For 8 crystals that contain fluorine, the band gaps were calculated with HSE06@PBE in GPAW, and the results are collected below. The calculations use crystal structures that had already been relaxed with another method, PBE. Only the mean atomic mass is not a calculated result. It is obtained from the formula.

```
crystal	structure	mean atomic mass (u)	band gap (eV)
ZnF2	rutile	34.46	5.9
BaLiGaF6	P312	36.44	8.3
InF3	ReO3 type	42.95	5.8
BaSrF4	P4/mmm	50.16	8.5
Cd3Cl4F2	I4/mmm	57.45	3.8
LuF3	P-3m1	57.99	9.9
Cs4RbF5	C2/m	71.21	7.3
CsRb3Br2F2	I4/mmm	73.39	5.8
```

Knowing the mean atomic mass of one of these crystals tells us little about its band gap.